Summary of maximum shift of a host atom and density of states near the Fermi level for point defects in crystals that contain thorium

We calculated the maximum shift of a host atom and density of states near the Fermi level of 12 point defects in crystals that contain thorium with r2SCAN, using the unnamed plane-wave code, and the results are given below.

```
crystal   crystal structure                                                                     defect  max. shift of a host atom (Å)  DOS within 0.4 eV of the Fermi level (states/eV per atom)
ThCu2                P6/mmm                                          Ar interstitial, cell of 37 atoms                          1.551                                                        0.7
Th3Au4                  R-3                                          Au interstitial, cell of 29 atoms                          0.759                                                        0.8
ThAu                   Cmcm                                          Au interstitial, cell of 25 atoms                          0.557                                                        0.9
ThTiB4                 Cmmm                                  B vacancy (site 1 of 3), cell of 23 atoms                          0.258                                                        0.4
ThZn4                I4/mmm  C interstitial, −1.5% biaxial strain in the (001) plane, cell of 26 atoms                          0.243                                                        0.4
ThAgPO               P4/nmm                                           F interstitial, cell of 33 atoms                          0.184                                                        0.2
ThPt2           cubic Laves                                        Th-on-Pt antisite, cell of 24 atoms                          0.179                                                        0.8
Th3LaZn2               Fmm2                                               Zn vacancy, cell of 23 atoms                          0.121                                                        1.1
Th2Ni17            P6_3/mmc                         Ni-on-Th antisite (18-fold site), cell of 38 atoms                          0.080                                                        1.1
Th3Na            Cu3Au type                                               Na vacancy, cell of 31 atoms                          0.071                                                        1.4
ThGaSi                I-4m2                                        Si-on-Ga antisite, cell of 30 atoms                          0.058                                                        0.6
ThLuAl6               P-6m2                                           C interstitial, cell of 25 atoms                          0.045                                                        0.4
```

Of all entries, the density of states near the Fermi level was highest for the Na vacancy in Th3Na (1.4 states/eV per atom) and lowest for the F interstitial in ThAgPO (0.2 states/eV per atom). The maximum shift of a host atom and the density of states near the Fermi level did not appear to be related in any clear way here.